# Work function, layer spacing and mean nearest-neighbour distance for a set of sheets that contain palladium

Below are work function, layer spacing and mean nearest-neighbour distance of 7 sheets that contain palladium, calculated with PBE+D3(BJ) using GPAW 26.7.0.

| crystal | form | work function (eV) | layer spacing (Å) | mean nearest-neighbour distance (Å) |
|---|---|---|---|---|
| TaNbPdS6 | 2 layers | 5.593 | 5.734 | 2.4048 |
| Ta2PdSe2S4 | 2 layers | 5.493 | 5.842 | 2.4404 |
| Ta2PdS6 | 2 layers | 5.479 | 5.740 | 2.4066 |
| TaNbPdSe6 | 2 layers | 5.164 | 6.079 | 2.5325 |
| Ta2PdSe6 | 2 layers | 5.114 | 6.095 | 2.5328 |
| PdAs2 | 3 layers | 4.458 | 5.886 | 2.7035 |
| PdBi2 | 4 layers | 3.762 | 6.449 | 2.9653 |

As a rule, the entries with a larger layer spacing are also those with a larger mean nearest-neighbour distance. Compare TaNbPdSe6 with PdAs2. TaNbPdSe6 has the larger layer spacing, 6.079 Å against 5.886 Å, and still its mean nearest-neighbour distance of 2.5325 Å is smaller than the 2.7035 Å of PdAs2. Averaged over the 3 crystals that contain sulfur, the layer spacing is 5.772 Å. The remaining crystals average 6.127 Å.